## Maximum atomic spin moment, density of states near the Fermi level and Fermi velocity for crystals that contain iron

This memo covers 13 crystals that contain iron. Their maximum atomic spin moment, density of states near the Fermi level and Fermi velocity were calculated with GPAW using PW91, and the results are tabulated below. Relaxed structures from PBE served as the starting point for these calculations.

```json
[
  {"crystal": "FeNi", "structure": "P4/mmm", "max. spin moment of an atom (μB)": 2.612, "DOS within 0.2 eV of the Fermi level (states/eV per atom)": 0.64, "mean Fermi velocity (×10⁵ m/s)": 4.65},
  {"crystal": "FePt", "structure": "P4/mmm", "max. spin moment of an atom (μB)": 2.905, "DOS within 0.2 eV of the Fermi level (states/eV per atom)": 0.67, "mean Fermi velocity (×10⁵ m/s)": 5.06},
  {"crystal": "FePd", "structure": "P4/mmm", "max. spin moment of an atom (μB)": 2.923, "DOS within 0.2 eV of the Fermi level (states/eV per atom)": 0.69, "mean Fermi velocity (×10⁵ m/s)": 4.66},
  {"crystal": "FePt2", "structure": "I4/mmm", "max. spin moment of an atom (μB)": 2.970, "DOS within 0.2 eV of the Fermi level (states/eV per atom)": 0.71, "mean Fermi velocity (×10⁵ m/s)": 5.20},
  {"crystal": "FeCo", "structure": "CsCl type", "max. spin moment of an atom (μB)": 2.776, "DOS within 0.2 eV of the Fermi level (states/eV per atom)": 0.72, "mean Fermi velocity (×10⁵ m/s)": 3.88},
  {"crystal": "AlFePN", "structure": "P3m1", "max. spin moment of an atom (μB)": 3.083, "DOS within 0.2 eV of the Fermi level (states/eV per atom)": 0.73, "mean Fermi velocity (×10⁵ m/s)": 2.66},
  {"crystal": "FeS", "structure": "zinc blende", "max. spin moment of an atom (μB)": 0.505, "DOS within 0.2 eV of the Fermi level (states/eV per atom)": 0.78, "mean Fermi velocity (×10⁵ m/s)": 4.24},
  {"crystal": "FeCo2", "structure": "I4/mmm", "max. spin moment of an atom (μB)": 2.558, "DOS within 0.2 eV of the Fermi level (states/eV per atom)": 0.79, "mean Fermi velocity (×10⁵ m/s)": 3.76},
  {"crystal": "AlFeAsN", "structure": "P3m1", "max. spin moment of an atom (μB)": 3.070, "DOS within 0.2 eV of the Fermi level (states/eV per atom)": 0.82, "mean Fermi velocity (×10⁵ m/s)": 2.94},
  {"crystal": "MnFeNiCu", "structure": "Pmmm", "max. spin moment of an atom (μB)": 2.955, "DOS within 0.2 eV of the Fermi level (states/eV per atom)": 0.95, "mean Fermi velocity (×10⁵ m/s)": 3.11},
  {"crystal": "Fe2NiPt", "structure": "P3m1", "max. spin moment of an atom (μB)": 2.756, "DOS within 0.2 eV of the Fermi level (states/eV per atom)": 1.01, "mean Fermi velocity (×10⁵ m/s)": 2.90},
  {"crystal": "MnFeNiPd", "structure": "Pmmm", "max. spin moment of an atom (μB)": 3.361, "DOS within 0.2 eV of the Fermi level (states/eV per atom)": 1.06, "mean Fermi velocity (×10⁵ m/s)": 3.07},
  {"crystal": "FeCo", "structure": "WC type", "max. spin moment of an atom (μB)": 2.283, "DOS within 0.2 eV of the Fermi level (states/eV per atom)": 1.59, "mean Fermi velocity (×10⁵ m/s)": 2.24}
]
```

The maximum atomic spin moment ranges from 0.505 μB for FeS to 3.361 μB for MnFeNiPd. In this table there is no clear relationship between maximum atomic spin moment and Fermi velocity.

The series FeNi 2.612 μB, FePd 2.923 μB, FePt 2.905 μB moves one element down its group, and the maximum atomic spin moment changes direction along the way. The maximum atomic spin moment hardly differs between FePd and MnFeNiCu (2.923 μB, 2.955 μB), whereas the Fermi velocity does (4.66 ×10⁵ m/s, 3.11 ×10⁵ m/s).